Listed below are the electron affinity and ionisation energy of 12 sheets that contain molybdenum. All values were obtained from calculations with LDA in VASP 6.6.1.

| crystal | form | electron affinity (eV) | ionisation energy (eV) |
|---|---|---|---|
| WMo3S8 | single layer | 4.3 | 6.098 |
| WMo2Te6 | single layer | 3.9 | 5.090 |
| Mo2TeSe3 | single layer | 3.9 | 5.400 |
| W3MoSe2S6 | single layer | 4.0 | 5.815 |
| MoS3 | single layer | 5.7 | 6.168 |
| MoS2 | 4 layers | 4.6 | 5.459 |
| W2MoTe6 | single layer | 3.8 | 5.033 |
| MoSe2 | parallel, Se over Se | 4.1 | 5.558 |
| WMo3Se2S6 | single layer | 4.1 | 5.922 |
| CdMoTeO6 | single layer | 4.9 | 8.089 |
| W3MoS8 | single layer | 4.1 | 5.988 |
| Mo2TeSe2S | single layer | 3.9 | 5.483 |

The highest ionisation energy in the table is found for CdMoTeO6 (8.089 eV), the lowest for W2MoTe6 (5.033 eV). A larger electron affinity tends to go with a higher ionisation energy in this table. MoS2 and W3MoSe2S6 run against this tendency. Although MoS2 has the larger electron affinity (4.6 eV, compared with 4.0 eV for W3MoSe2S6), its ionisation energy of 5.459 eV is lower than the 5.815 eV of W3MoSe2S6.